## Volume per atom and density across crystals that contain platinum

This table holds calculated values of the volume per atom and density for 12 crystals that contain platinum. The calculations were done in the chgnet package at the CHGNet 0.3.0 level. The mean atomic mass is not a calculated result. It follows directly from the chemical formula.

| crystal | structure | mean atomic mass (u) | volume per atom (Å³) | density (g/cm³) |
|---|---|---|---|---|
| PtW | Pmma | 189.46 | 15.581 | 20.192 |
| TiPt8 | I4/mmm | 178.72 | 15.558 | 19.076 |
| Au3Pt | Cu3Au type | 196.50 | 17.439 | 18.710 |
| VPt3 | Cu3Au type | 159.05 | 14.996 | 17.612 |
| PtRu2 | CdI2 type | 132.41 | 14.595 | 15.065 |
| CdPt | R-3m | 153.75 | 17.692 | 14.430 |
| PtIrSiGe | P2_1/m | 122.00 | 15.922 | 12.724 |
| Be2PtRu | P4/mmm | 78.54 | 11.121 | 11.728 |
| PtSi2 | Pnnm | 83.75 | 16.172 | 8.600 |
| SmPtSi3 | I4mm | 85.94 | 17.758 | 8.036 |
| PtSi2SnC2 | Imm2 | 65.66 | 14.590 | 7.474 |
| Zr2TiPtSi4 | Pm | 67.22 | 16.534 | 6.751 |

Among these crystals, SmPtSi3 has the largest volume per atom, at 17.758 Å³, and Be2PtRu the smallest volume per atom, at 11.121 Å³. We find no clear connection between the volume per atom and the mean atomic mass in these crystals. The volume per atom of CdPt (17.692 Å³) is close to that of SmPtSi3 (17.758 Å³). Their mean atomic mass, however, is quite different, 153.75 u for CdPt and 85.94 u for SmPtSi3.